# Results for crystals of space group F-43m: bulk modulus and Grüneisen parameter

We calculate the bulk modulus and Grüneisen parameter of 11 crystals of space group F-43m with PBEsol, using VASP, and collect the values in the table below.

\begin{tabular}{lrr}
\hline
crystal & bulk modulus (GPa) & Grüneisen parameter at 300 K \\
\hline
HfTeS & 40 & 0.88 \\
Li2ZnGe & 55 & 1.51 \\
Li2AgGe & 60 & 1.63 \\
Li2CuGe & 68 & 1.58 \\
Li2InPd & 68 & 1.50 \\
Li2PdSb & 76 & 1.74 \\
LiMgPdSn & 83 & 1.88 \\
LiMgPtSn & 98 & 1.96 \\
MgAgPdSn & 102 & 2.81 \\
TiTaRuW & 248 & 1.87 \\
TaRuW2 & 296 & 2.01 \\
\hline
\end{tabular}

Of all entries, MgAgPdSn reaches the largest Grüneisen parameter (2.81), while HfTeS shows the smallest (0.88). Crystals with a higher bulk modulus mostly have a larger Grüneisen parameter as well. TiTaRuW departs from this tendency: its bulk modulus is higher than that of LiMgPtSn (248 GPa against 98 GPa), yet its Grüneisen parameter is smaller (1.87 against 1.96). For the 3 crystals that contain tin, the mean Grüneisen parameter comes to 2.22. The remaining crystals average 1.59.